This table lists the work function and density of states near the Fermi level of 19 films with (111) faces, which I calculated with PBE in GPAW. The geometries were relaxed with PBEsol in a separate step before I ran these calculations.

```
crystal       crystal structure                     film  work function (eV)  DOS within 0.2 eV of the Fermi level (states/eV per atom)
Pt(111)                     fcc                    6.8 Å                5.73                                                        2.1
Ir3Mo(111)           Cu3Au type                   11.1 Å                5.29                                                        0.7
Pd(111)                       –   9 Å, Pd at the surface                5.23                                                        2.2
CoSi2(111)             fluorite                    6.1 Å                5.11                                                        0.6
Ni(111)                     fcc                    6.0 Å                5.08                                                        1.8
Co(111)                       –   8 Å, Co at the surface                5.04                                                        0.7
Au(111)                     bcc                    7.5 Å                4.99                                                        0.3
Ru(111)                       –  11 Å, Ru at the surface                4.97                                                        1.2
LiZnPt6(111)                  –   9 Å, Li at the surface                4.90                                                        1.0
Rh2P(111)          antifluorite                   12.7 Å                4.62                                                        0.5
NiSi2(111)                    –   9 Å, Si at the surface                4.50                                                        0.3
Cu2Ru3(111)                   –  11 Å, Cu at the surface                4.46                                                        0.9
Cu(111)                     fcc                   10.3 Å                4.44                                                        0.3
HfAl3(111)           Cu3Au type                   16.4 Å                4.35                                                        0.4
Ga2Au(111)         antifluorite                   10.5 Å                4.27                                                        0.4
W(111)                      bcc                    3.6 Å                4.23                                                        1.7
Mo(111)                     bcc                    7.2 Å                4.09                                                        0.9
Ta2Nb7(111)                   –   8 Å, Ta at the surface                3.84                                                        1.3
Ta(111)                       –  13 Å, Ta at the surface                3.79                                                        1.3
```

Across this table, the density of states near the Fermi level shows no clear dependence on the work function. The work function is largest for Pt(111), at 5.73 eV, and smallest for Ta(111), at 3.79 eV.